## Density of states near the Fermi level, mean nearest-neighbour distance and density of crystals that contain titanium

We calculated density of states near the Fermi level, mean nearest-neighbour distance and density for 6 crystals that contain titanium. The method was PBE, and the program was VASP 6.6.1.

| crystal | DOS within 0.2 eV of the Fermi level (states/eV per atom) | mean nearest-neighbour distance (Å) | density (g/cm³) |
|---|---|---|---|
| Ti2MoN3 (P-3m1) | 0.5 | 2.126 | 6.6 |
| ZrHfTi2N4 (R3m) | 0.4 | 2.192 | 8.1 |
| Ti2CdC (P6_3/mmc) | 0.6 | 2.358 | 6.0 |
| TiWSi4 (F222) | 0.3 | 2.515 | 6.9 |
| TiAlPdAs (Pmn2_1) | 0.6 | 2.550 | 6.2 |
| TiGa3 (P4/mmm) | 0.7 | 2.811 | 6.2 |

Crystals with a higher density mostly have a lower density of states near the Fermi level. The tendency does not hold for TiGa3 and Ti2CdC. TiGa3 has a higher density (6.2 g/cm³ vs. 6.0 g/cm³). Its density of states near the Fermi level is nonetheless higher (0.7 states/eV per atom vs. 0.6 states/eV per atom). ZrHfTi2N4 has the highest density in the table, at 8.1 g/cm³. Ti2CdC has the lowest, at 6.0 g/cm³.